The table below collects the Drude plasma energy and lattice parameter b for 8 crystals of space group Fmmm, computed with PBEsol in the unnamed code.

```
crystal,Drude plasma energy (eV),b (Å)
TaNbSi,3.2,8.68
HfTaSi,4.0,8.74
Sn,11.4,5.51
NbMoSi,4.3,8.38
HfMoSi,3.7,8.39
ZrMoSi,3.6,8.34
TaMoSi,4.0,8.41
TiMoSi,3.5,8.25
```

As for lattice parameter b and Drude plasma energy, I can't see a clear link between them in these numbers. If we look down the Drude plasma energy column, Sn has the highest Drude plasma energy, 11.4 eV, while TaNbSi has the lowest Drude plasma energy, 3.2 eV.

For TiMoSi 3.5 eV, ZrMoSi 3.6 eV, HfMoSi 3.7 eV, where one element steps down a group, the Drude plasma energy increases from each crystal to the next. If we take just the 5 crystals that contain molybdenum, their Drude plasma energy averages 3.8 eV, against 6.2 eV for the other crystals.